# Minimum direct gap and density of crystals that contain antimony

Below are the minimum direct gap and density of 15 crystals that contain antimony. Each value comes from an rSCAN calculation carried out in VASP.

```
crystal,structure,minimum direct gap (eV),density (g/cm³)
Ta3SbN4O4,Cm,2.85,8.0
Rb2NbSbO6,Fm-3m,2.51,6.1
AlSb,zinc blende,1.95,4.2
Na3SbSe4,I-43m,1.40,4.0
Ga3In2Sb3N8,Pm,1.08,6.3
Al2GaSbP2,Imm2,1.06,3.7
Al4SbAs3,P-43m,1.06,3.9
B2SbAs,P-4m2,1.03,5.7
Na3Sb,P6_3/mmc,0.88,2.7
GaAlSb2,P-4m2,0.84,4.8
InAlSb2,R3m,0.80,5.0
Al4Bi2SbAs,P-42m,0.66,5.2
YPtSb,half-Heusler,0.45,9.4
TlSbTe2,R-3m,0.29,7.0
Ga5Sb4As,I-4m2,0.27,5.5
```

Of the crystals in the table, YPtSb has the highest density, at 9.4 g/cm³, while Na3Sb has the lowest, at 2.7 g/cm³. Sorting the crystals by density leaves their minimum direct gap without any recognisable pattern. If we separate the 6 crystals that contain aluminium from the rest, their mean density is 4.5 g/cm³, compared with 6.1 g/cm³ for the rest.